### Density and mean nearest-neighbour distance for crystals that contain hafnium

For 9 crystals that contain hafnium, the table gives the density and mean nearest-neighbour distance, as calculated with LDA in VASP 6.6.1. Mean atomic mass: taken from the formula, not from the calculations. Whether each of these crystals can actually be made is not established by the calculations, and some are known only on paper.

```
crystal       structure  density (g/cm³)  mean atomic mass (u)  mean nearest-neighbour distance (Å)
Hf4AlGeC2         P-6m2            11.17                   105                                2.400
HfVN2             P-6m2            11.05                    64                                2.107
Hf3Ni2Si3          Cmcm            10.51                    92                                2.416
ScHfN2           P4/mmm             9.53                    63                                2.220
ZrHfCo4SiGe3       Amm2             9.18                    75                                2.350
Hf2TiAlC4          Pmmm             9.06                    60                                2.196
LiHf2BiO6         Fm-3m             8.48                    67                                2.182
CaHfO3             Pnma             7.28                    53                                2.103
HfSiN2O              Cc             5.63                    50                                1.717
```

Mean nearest-neighbour distance: maximum 2.416 Å (Hf3Ni2Si3), minimum 1.717 Å (HfSiN2O). In most cases, the crystal with the higher mean atomic mass also has the larger mean nearest-neighbour distance. This does not hold for HfVN2 and Hf2TiAlC4. The mean atomic mass of HfVN2, 64 u, exceeds the 60 u of Hf2TiAlC4, but the mean nearest-neighbour distance of HfVN2 is smaller: 2.107 Å against 2.196 Å. LiHf2BiO6 and ScHfN2 also depart from the tendency: the mean atomic mass of LiHf2BiO6, 67 u, is higher than that of ScHfN2, 63 u, but the mean nearest-neighbour distance of LiHf2BiO6, 2.182 Å, is smaller than that of ScHfN2, 2.220 Å.